# Computed band gap and mean nearest-neighbour distance of crystals that contain bismuth

I ran r2SCAN+D3(BJ) calculations in the unnamed plane-wave code for 6 crystals that contain bismuth, and the table collects the resulting band gap and mean nearest-neighbour distance. The mean atomic mass is listed for reference. It is fixed by the formula rather than computed.

| crystal | structure | band gap (eV) | mean atomic mass (u) | mean nearest-neighbour distance (Å) |
|---|---|---|---|---|
| SrBiAsO6 | P312 | 2.25 | 52 | 1.953 |
| NaBiS2 | Cccm | 1.14 | 74 | 2.819 |
| BiSbS3 | C2/m | 1.26 | 85 | 2.540 |
| K3Ag3Bi2 | P-6m2 | 0.00 | 107 | 3.043 |
| Bi2Sb2S3 | R-3m | 0.00 | 108 | 2.811 |
| Bi4Te3S3 | P2/m | 0.44 | 131 | 2.848 |

Crystals with a higher mean atomic mass tend to have a smaller band gap, though this is a tendency rather than a strict rule. The trend does not hold everywhere. Bi4Te3S3 has a higher mean atomic mass than K3Ag3Bi2 (131 u vs. 107 u), and still its band gap (0.44 eV) is larger than that of K3Ag3Bi2 (0.00 eV).